**Fermi velocity and density of states near the Fermi level of crystals of two elements from calculation**

For 18 crystals of two elements, the Fermi velocity and density of states near the Fermi level listed here were calculated with LDA, using SIESTA. The crystal structures had been relaxed with PBEsol before these calculations. The mean atomic mass in the table is not a result of the calculations but follows from the formula.

| crystal | mean atomic mass (u) | mean Fermi velocity (×10⁵ m/s) | DOS within 0.2 eV of the Fermi level (states/eV per atom) |
|---|---|---|---|
| VCo2 (Immm) | 56.3 | 2.269 | 1.501 |
| Fe3Pd (Cmmm) | 68.5 | 2.409 | 1.069 |
| FeNi (CsCl type) | 57.3 | 2.500 | 1.651 |
| VPt3 (Cu3Au type) | 159.0 | 2.682 | 1.079 |
| FePt (I4_1/amd) | 125.5 | 2.992 | 0.916 |
| CoAg (R-3m) | 83.4 | 2.997 | 1.246 |
| TiPt (P2_1/m) | 121.5 | 3.484 | 0.887 |
| HfF2 (I4/mmm) | 72.2 | 3.675 | 0.554 |
| TiNb (Cmmm) | 70.4 | 3.720 | 1.653 |
| TiAl3 (I4/mmm) | 32.2 | 4.566 | 0.439 |
| NbPd3 (I4/mmm) | 103.0 | 4.609 | 0.473 |
| GeSn (R-3m) | 95.7 | 5.376 | 0.172 |
| NbMo2 (P-3m1) | 94.9 | 7.641 | 0.538 |
| NbB2 (P6/mmm) | 38.2 | 8.341 | 0.329 |
| InPd (CsCl type) | 110.6 | 10.157 | 0.359 |
| BP (NiAs type) | 20.9 | 10.319 | 0.264 |
| ZrN (rock salt) | 52.6 | 10.568 | 0.321 |
| AlGa (CsCl type) | 48.4 | 15.896 | 0.401 |

Crystals with a higher density of states near the Fermi level mostly have a lower Fermi velocity. For TiNb, the density of states near the Fermi level of 1.653 states/eV per atom exceeds the 1.069 states/eV per atom of Fe3Pd, yet its Fermi velocity is higher, 3.720 ×10⁵ m/s against 2.409 ×10⁵ m/s, contrary to the trend. AlGa and GeSn likewise run against the tendency, since AlGa combines a higher density of states near the Fermi level (0.401 states/eV per atom versus 0.172 states/eV per atom for GeSn) with a Fermi velocity of 15.896 ×10⁵ m/s, which is higher than the 5.376 ×10⁵ m/s found for GeSn. Between GeSn and TiNb lies the full spread in density of states near the Fermi level, from 0.172 states/eV per atom to 1.653 states/eV per atom. Splitting the table, the 3 crystals that contain iron average 1.212 states/eV per atom in density of states near the Fermi level, and the rest 0.681 states/eV per atom.